# A look at surface energy and mean nearest-neighbour distance in films that contain nitrogen

Here are 13 films that contain nitrogen, each with its surface energy and mean nearest-neighbour distance. The numbers come from calculations with SevenNet-l3i5, run in SevenNet.

\begin{tabular}{lrrrr}
\hline
crystal & crystal structure & film & surface energy (J/m²) & mean nearest-neighbour distance (Å) \\
\hline
InN(001) & rock salt & 11.6 Å & 0.628 & 2.323 \\
Zr4CN(010) & Cmmm & 7.7 Å & 1.071 & 2.252 \\
MgSnN2(11-20) & R3m & 6.8 Å & 1.295 & 2.031 \\
ZnSiN2(11-20) & R3m & 4.6 Å & 1.299 & 1.757 \\
TaMoCN(11-20) & P3m1 & 5.9 Å & 1.572 & 2.055 \\
HfTiN(100) & Pmn2\_1 & 4.7 Å & 1.647 & 2.032 \\
YScInN3(11-20) & P3m1 & 8.4 Å & 1.808 & 2.199 \\
HfN(10-10) & NiAs type & 8.1 Å & 1.920 & 2.209 \\
ZrHfN2(11-20) & P-6m2 & 6.3 Å & 1.974 & 2.146 \\
ZrN(110) & rock salt & 4.8 Å & 2.447 & 2.221 \\
TaN(11-20) & WC type & 10.2 Å & 2.524 & 2.167 \\
Ta3CN2(010) & Cm & 7.4 Å & 2.598 & 2.136 \\
ZrHfCN(11-20) & R3m & 8.1 Å & 2.715 & 2.197 \\
\hline
\end{tabular}

Sorting the crystals by surface energy does not sort them by mean nearest-neighbour distance in any recognisable way. Of all the crystals here, ZrHfCN(11-20) has the highest surface energy, at 2.715 J/m². InN(001) has the lowest, at 0.628 J/m².